### Formation energy and effective electron mass in crystals of space group P2/m

Here we look at 6 crystals of space group P2/m. The table shows their formation energy and effective electron mass. We calculated these values with LDA, using GPAW 26.7.0.

<table>
<tr><th>crystal</th><th>formation energy (eV/atom)</th><th>electron mass (mₑ)</th></tr>
<tr><td>PtSnO4</td><td>-1.436</td><td>1.8</td></tr>
<tr><td>HfPtS4</td><td>-1.026</td><td>0.4</td></tr>
<tr><td>K4IBrCl2</td><td>-2.001</td><td>0.4</td></tr>
<tr><td>ScCdS2Cl</td><td>-1.255</td><td>0.3</td></tr>
<tr><td>AlCdS2Cl</td><td>-0.871</td><td>0.2</td></tr>
<tr><td>InCdS2Cl</td><td>-0.663</td><td>0.2</td></tr>
</table>

Which crystal has the highest formation energy? The answer is InCdS2Cl, with -0.663 eV/atom. The lowest formation energy is found for K4IBrCl2, with -2.001 eV/atom. A pattern appears when we sort by formation energy. As the formation energy becomes higher, the effective electron mass mostly becomes smaller. Some crystals may break the pattern. The trend has exceptions, and PtSnO4 and K4IBrCl2 are one example. PtSnO4 has a higher formation energy than K4IBrCl2 (-1.436 eV/atom versus -2.001 eV/atom). Still, the effective electron mass of PtSnO4 is larger (1.8 mₑ versus 0.4 mₑ). Now split the table into two groups. 3 crystals contain cadmium. Their mean formation energy is -0.930 eV/atom. The remaining crystals have a mean formation energy of -1.488 eV/atom.